## Calculated volume per atom and density for crystals that contain rhodium

Below you'll find volume per atom and density of 15 crystals that contain rhodium, as calculated with r2SCAN in VASP. Mean atomic masses are taken from the formulas rather than calculated.

\begin{tabular}{lrrrr}
\hline
crystal & structure & mean atomic mass (u) & volume per atom (Å³) & density (g/cm³) \\
\hline
RhRu5 & C2/m & 101.4 & 13.629 & 12.4 \\
Al4Ni2RhIr & Pmm2 & 65.1 & 12.621 & 8.6 \\
Al6Cu2Rh & C2/m & 43.5 & 16.231 & 4.5 \\
NdRh3C & Pm-3m & 93.0 & 14.880 & 10.4 \\
CuRh2Te4 & spinel & 111.4 & 23.922 & 7.7 \\
RhAgO2 & R-3m & 60.7 & 11.903 & 8.5 \\
Rh2As & antifluorite & 93.6 & 15.395 & 10.1 \\
LaRhGe3 & I4mm & 91.9 & 19.835 & 7.7 \\
HgRhPb4 & I422 & 188.7 & 25.453 & 12.3 \\
Al3NiCuRh & Amm2 & 51.0 & 12.659 & 6.7 \\
AlGaRh2 & Heusler & 75.6 & 13.359 & 9.4 \\
TaAl7Rh3W & P312 & 71.9 & 14.930 & 8.0 \\
TaNb3Rh12 & Im-3m & 105.9 & 14.481 & 12.1 \\
RhIr & Pmmm & 147.6 & 14.028 & 17.5 \\
BaRh2P2 & I4/mmm & 81.0 & 19.823 & 6.8 \\
\hline
\end{tabular}

For Al6Cu2Rh the density is 4.5 g/cm³, the lowest in the set, whereas RhIr reaches 17.5 g/cm³, the highest. In general, a higher mean atomic mass comes with a higher density in this table. CuRh2Te4 goes against this: its mean atomic mass is higher than that of AlGaRh2 (111.4 u against 75.6 u), yet its density is lower, 7.7 g/cm³ against 9.4 g/cm³. With 23.922 Å³ per atom against 13.359 Å³, the atoms of CuRh2Te4 are spread out more than those of AlGaRh2. That explains why CuRh2Te4 is the less dense crystal even though its atoms are heavier. There is also a mismatch between BaRh2P2 and RhAgO2. With 81.0 u, BaRh2P2 has a higher mean atomic mass than RhAgO2 at 60.7 u, and still the density of BaRh2P2, 6.8 g/cm³, is lower than the 8.5 g/cm³ found for RhAgO2. The reason BaRh2P2 is less dense than RhAgO2 despite its heavier atoms is the volume per atom, 19.823 Å³ for BaRh2P2 against 11.903 Å³ for RhAgO2. Since density is mass divided by that volume, the larger volume wins. For the 3 entries that contain copper, the mean density comes to 6.3 g/cm³. The remaining crystals average 10.3 g/cm³.